The table lists Young's modulus and Poisson's ratio for 19 crystals that contain niobium, calculated with MACE-MPA-0 in MACE 0.3.16.

| crystal | structure | Young's modulus (GPa) | Poisson's ratio |
|---|---|---|---|
| TiTaNbIr9 | P4mm | 503 | 0.264 |
| Ta3Nb5N8 | P3m1 | 455 | 0.313 |
| HfTi3NbN5 | Imm2 | 328 | 0.287 |
| NbMo7 | C2/m | 291 | 0.340 |
| TaNbN | P31m | 265 | 0.342 |
| Nb3C2 | Pnma | 249 | 0.333 |
| NbAlWC | P6_3mc | 247 | 0.276 |
| Ti2NbAl9 | C2/m | 232 | 0.217 |
| HfTaNb2Si8 | Imm2 | 231 | 0.276 |
| TaNb7C8 | Fmm2 | 229 | 0.384 |
| Ta3NbC4 | P-6m2 | 218 | 0.378 |
| Ta3Nb4P7 | C2/m | 197 | 0.315 |
| TiNbO4 | P2_1/c | 192 | 0.332 |
| NbRuMo | P3m1 | 190 | 0.380 |
| NbP4 | P4/mmm | 167 | 0.287 |
| Nb6HgSn | Pm-3 | 163 | 0.278 |
| Nb3InN4 | Pm-3m | 163 | 0.407 |
| ZrNbO4 | Pmc2_1 | 156 | 0.316 |
| Li2TaNbS6 | R3 | 49 | 0.258 |

The values of Poisson's ratio and Young's modulus in the table are not related in a clear way. Ta3Nb5N8 and Ta3Nb4P7 have nearly the same Poisson's ratio (0.313 and 0.315) but clearly different Young's moduli (455 GPa and 197 GPa).